For 9 films that contain aluminium, the surface energy, ionisation energy, electron affinity and minimum direct gap were calculated with r2SCAN+rVV10 using the unnamed plane-wave code. The results are tabulated below.

| crystal | crystal structure | film | surface energy (J/m²) | ionisation energy (eV) | electron affinity (eV) | minimum direct gap (eV) |
|---|---|---|---|---|---|---|
| ScAl2InO6(010) | P2_1/c | 10.3 Å | 1.2 | 6.29 | 3.6 | 2.636 |
| Al2PN(11-20) | P3m1 | 5.2 Å | 0.9 | 5.57 | 3.7 | 2.004 |
| AlP(10-10) | wurtzite | 10.0 Å | 1.0 | 5.93 | 3.8 | 2.322 |
| AlWO4(110) | C2/m | 4.8 Å | 1.7 | 5.16 | 3.9 | 1.307 |
| NbAlO4(010) | Pbcn | 16.9 Å | 1.5 | 7.12 | 4.0 | 3.164 |
| Al5As3P2(11-20) | R3m | 8.0 Å | 1.0 | 5.78 | 4.2 | 1.796 |
| Al4GaP5(100) | Imm2 | 7.8 Å | 1.1 | 5.95 | 4.2 | 1.751 |
| AlInCu2O4(10-10) | P-3m1 | 10.8 Å | 0.8 | 4.88 | 4.2 | 1.124 |
| Al4SbAsP2(11-20) | R3m | 6.0 Å | 1.0 | 5.35 | 5.0 | 0.341 |

In most cases, a crystal with a larger minimum direct gap also showed a higher ionisation energy. Al2PN(11-20) and Al4GaP5(100) were one exception. Although Al2PN(11-20) had the larger minimum direct gap (2.004 eV, against 1.751 eV for Al4GaP5(100)), its ionisation energy of 5.57 eV was lower than the 5.95 eV of Al4GaP5(100). The largest minimum direct gap in the table was found for NbAlO4(010), at 3.164 eV. The smallest minimum direct gap was that of Al4SbAsP2(11-20), at 0.341 eV.